Each row is one of 12 crystals of space group R-3m. The mean nearest-neighbour distance and formation energy come from calculations with PET-OMat-S. The program was UPET 0.3.1.

<table>
<tr><th>crystal</th><th>mean nearest-neighbour distance (Å)</th><th>formation energy (eV/atom)</th></tr>
<tr><td>CuMo</td><td>2.669</td><td>0.343</td></tr>
<tr><td>Fe4Pd3</td><td>2.559</td><td>0.028</td></tr>
<tr><td>NiPdSi4</td><td>2.385</td><td>-0.261</td></tr>
<tr><td>CrIn2FeCu4</td><td>2.636</td><td>0.184</td></tr>
<tr><td>Be2AlGaIr4</td><td>2.507</td><td>-0.626</td></tr>
<tr><td>YTaP2Cl2</td><td>2.593</td><td>-0.652</td></tr>
<tr><td>Li4InAuSn2</td><td>2.800</td><td>-0.388</td></tr>
<tr><td>Al2TeN</td><td>2.399</td><td>-0.054</td></tr>
<tr><td>TaAl</td><td>2.890</td><td>-0.073</td></tr>
<tr><td>NbMo3</td><td>2.767</td><td>-0.060</td></tr>
<tr><td>CeIr3</td><td>2.760</td><td>-0.609</td></tr>
<tr><td>Pt4GeSe5</td><td>2.648</td><td>-0.045</td></tr>
</table>

Knowing the formation energy of a crystal here does not help to guess its mean nearest-neighbour distance. CuMo has the highest formation energy in the table, at 0.343 eV/atom. YTaP2Cl2 has the lowest formation energy, at -0.652 eV/atom.